For 13 crystals of two elements, the following table gives the minimum optical phonon frequency, density and maximum zone-centre phonon frequency without LO shift as calculated with PBE in VASP 6.6.1.

```
crystal    structure  min. optical phonon at Γ (cm⁻¹)  density (g/cm³)  max. phonon at Γ, no LO shift (cm⁻¹)
WC2           P6_222                          -437.99            12.84                                692.48
TiO2          rutile                           -91.50             4.14                                769.51
HfS2        P4_2/nmc                           -72.19             6.57                                375.22
CdSb4         P2_1/c                            14.50             5.86                                168.61
Sr3Cd          Fm-3m                            28.30             3.73                                111.06
NaCd2    cubic Laves                            36.93             5.34                                159.89
PtMo3          Pm-3n                            90.51            12.75                                251.88
Si9Pb            I-4                            96.93             3.47                                486.44
NbW             Cmme                            97.17            13.52                                220.33
Al3Co           R-3m                           109.76             4.04                                366.44
Nb2N       CdI2 type                           149.68             8.03                                523.53
LaC2          I4/mmm                           271.83             5.28                               1644.22
OsO3       ReO3 type                           308.15             7.36                                729.09
```

In this table, the density does not follow the maximum zone-centre phonon frequency without LO shift in any clear way. NbW has the highest density in the table, 13.52 g/cm³, and Si9Pb has the lowest, 3.47 g/cm³.

In the table, a negative frequency denotes an imaginary frequency, and an imaginary frequency shows that the structure is not stable in this form.